For 15 crystals of space group Fm-3m, we calculated the maximum atomic spin moment and volume per atom with PBE+U, using VASP 6.6.1. The results are collected in the table below.

```
crystal,max. spin moment of an atom (μB),volume per atom (Å³)
Ba2NbFeO6,4.3,13.8
Mn6BiO8,4.4,16.0
Sr2NiAsO6,1.8,12.0
Ba2CrSbO6,2.9,13.6
Sr2TiMnO6,3.0,11.8
Eu2LuTaO6,6.7,14.3
Sr2HfMnO6,3.0,12.6
Ba2MnCrO6,3.0,12.6
Eu6Zn15Al8Si,6.7,19.7
NiWPb2O6,1.8,13.1
ZnFe6O8,3.6,14.0
Ba2MnMoO6,4.6,14.2
NbFePb2O6,4.3,13.2
Sr2ZrMnO6,3.0,12.8
Ca2CrReO6,2.7,11.9
```

At the top end of the volume per atom values sits Eu6Zn15Al8Si with 19.7 Å³. At the bottom end is Sr2TiMnO6 with 11.8 Å³. Broadly, where the maximum atomic spin moment is larger, the volume per atom is larger too. The trend does not hold for Sr2TiMnO6 and NiWPb2O6. Although the maximum atomic spin moment of Sr2TiMnO6 is larger (3.0 μB versus 1.8 μB), its volume per atom (11.8 Å³) is smaller than that of NiWPb2O6 (13.1 Å³). Along Sr2TiMnO6 11.8 Å³, Sr2ZrMnO6 12.8 Å³, Sr2HfMnO6 12.6 Å³, in which one element moves down its group, the volume per atom goes up at some steps and down at others. Splitting the table, we find a mean volume per atom of 12.3 Å³ for the 4 crystals that contain strontium and of 14.2 Å³ for all others.